# Crystals that contain silicon: effective electron mass and minimum direct gap

For 7 crystals that contain silicon, effective electron mass and minimum direct gap were calculated with PBE using CP2K. The results are given below. Atomic positions and cell parameters were taken from a preceding PBEsol relaxation. Unlike the other quantities, the mean atomic mass requires no calculation of the crystal. It is fixed by the formula.

| crystal | mean atomic mass (u) | electron mass (mₑ) | minimum direct gap (eV) |
|---|---|---|---|
| Zr2HfSiO8 (Pmm2) | 43.1 | 0.40 | 1.8 |
| HfSiGe2O8 (I-4) | 40.0 | 0.32 | 1.8 |
| HfTi2SiO8 (Pmm2) | 35.9 | 0.80 | 2.1 |
| SnSiO4 (P2) | 35.1 | 0.49 | 2.9 |
| BaSc2Si2O8 (P-3) | 31.6 | 0.54 | 4.8 |
| TiSi3O8 (C2) | 21.7 | 4.68 | 4.5 |
| Si3N4 (P6_3/m) | 20.0 | 0.49 | 4.5 |

- On the whole, minimum direct gap decreases as mean atomic mass increases. Entries with a higher mean atomic mass mostly show a smaller minimum direct gap.
- BaSc2Si2O8 and Si3N4 deviate from this tendency. BaSc2Si2O8 has the higher mean atomic mass of the two (31.6 u against 20.0 u), yet its minimum direct gap is larger than that of Si3N4 (4.8 eV against 4.5 eV).
- Splitting the table into the 3 crystals that contain hafnium and the remainder gives mean minimum direct gaps of 1.9 eV and 4.2 eV, respectively.